We calculated the lattice parameter a, formation energy and density of states near the Fermi level of 9 crystals of space group P4/mmm that contain aluminium with r2SCAN+rVV10, using VASP, and collect the results in the table below.

```
crystal  a (Å)  formation energy (eV/atom)  DOS within 0.2 eV of the Fermi level (states/eV per atom)
TiTaAl2   2.82                     -0.3639                                                       0.56
MnAl      2.72                     -0.3259                                                       0.51
TaAlRu2   3.10                     -0.7398                                                       0.20
GaAlAs2   3.74                     -0.1572                                                       0.48
AlInAs2   3.89                     -0.1543                                                       0.49
TiNbAl2   2.82                     -0.4037                                                       0.59
Al2Cu     4.08                     -0.0290                                                       0.26
AlCu      2.84                     -0.1696                                                       0.27
TiAl2Mo   2.75                     -0.2548                                                       0.65
```

For the majority of entries, a crystal whose lattice parameter a is larger than that of another has a lower density of states near the Fermi level. This trend is not without exceptions. AlInAs2 has a larger lattice parameter a than TaAlRu2 (3.89 Å against 3.10 Å), yet its density of states near the Fermi level is higher (0.49 states/eV per atom against 0.20 states/eV per atom).